The table below lists the mean nearest-neighbour distance and maximum zone-centre phonon frequency without LO shift of 6 crystals that contain zirconium, all calculated with PET-OMat-S in UPET 0.3.1.

```json
[
  {"crystal": "Zr3Au (Pm-3n)", "mean nearest-neighbour distance (Å)": 2.848, "max. phonon at Γ, no LO shift (cm⁻¹)": 231},
  {"crystal": "ZrHfPd6 (P4/mmm)", "mean nearest-neighbour distance (Å)": 2.834, "max. phonon at Γ, no LO shift (cm⁻¹)": 205},
  {"crystal": "ZrTiO4 (Pc)", "mean nearest-neighbour distance (Å)": 1.926, "max. phonon at Γ, no LO shift (cm⁻¹)": 748},
  {"crystal": "ZrHf3Si4 (Pmmm)", "mean nearest-neighbour distance (Å)": 2.711, "max. phonon at Γ, no LO shift (cm⁻¹)": 338},
  {"crystal": "ZrHf2Nb2N5 (Imm2)", "mean nearest-neighbour distance (Å)": 2.229, "max. phonon at Γ, no LO shift (cm⁻¹)": 531},
  {"crystal": "ZrHfCr3N5 (Imm2)", "mean nearest-neighbour distance (Å)": 2.119, "max. phonon at Γ, no LO shift (cm⁻¹)": 609}
]
```

If the crystals are compared in pairs, the one with the larger mean nearest-neighbour distance mostly has the lower maximum zone-centre phonon frequency without LO shift. Zr3Au and ZrHfPd6 go against this trend. Zr3Au has the larger mean nearest-neighbour distance of the two (2.848 Å against 2.834 Å), yet its maximum zone-centre phonon frequency without LO shift, 231 cm⁻¹, is higher than that of ZrHfPd6, 205 cm⁻¹. The maximum zone-centre phonon frequency without LO shift ranges from 205 cm⁻¹ for ZrHfPd6 to 748 cm⁻¹ for ZrTiO4.